## Table of Young's modulus and band gap: crystals that contain carbon

The table below lists the Young's modulus and band gap of 10 crystals that contain carbon, as calculated with r2SCAN+D3(BJ) in VASP 6.6.1.

| crystal | structure | Young's modulus (GPa) | band gap (eV) |
|---|---|---|---|
| Si4GeSnC2 | I-4 | 222.6 | 0.37 |
| SiC | zinc blende | 477.9 | 1.72 |
| Au2C2SN2O | Pm | 13.9 | 1.88 |
| Ag2C2SN2O | Pm | 13.9 | 2.27 |
| AgCSN | P2_1/m | 13.2 | 2.33 |
| TeCO | R3m | 12.0 | 3.03 |
| CS2 | rutile | 5.6 | 3.16 |
| AgCNO | P2_1/m | 20.0 | 3.36 |
| SeCO | R3m | 11.2 | 4.25 |
| CSO | R3m | 11.0 | 5.06 |

Of all the crystals listed, CSO has the largest band gap (5.06 eV) and Si4GeSnC2 the smallest (0.37 eV). On the whole, the Young's modulus is lower where the band gap is larger, though the tendency is not without exceptions. Compare AgCNO with AgCSN. The band gap of AgCNO is 3.36 eV, that of AgCSN 2.33 eV, and yet the Young's modulus of AgCNO (20.0 GPa) is higher than that of AgCSN (13.2 GPa). The 6 crystals that contain oxygen have a mean band gap of 3.31 eV, the others one of 1.90 eV.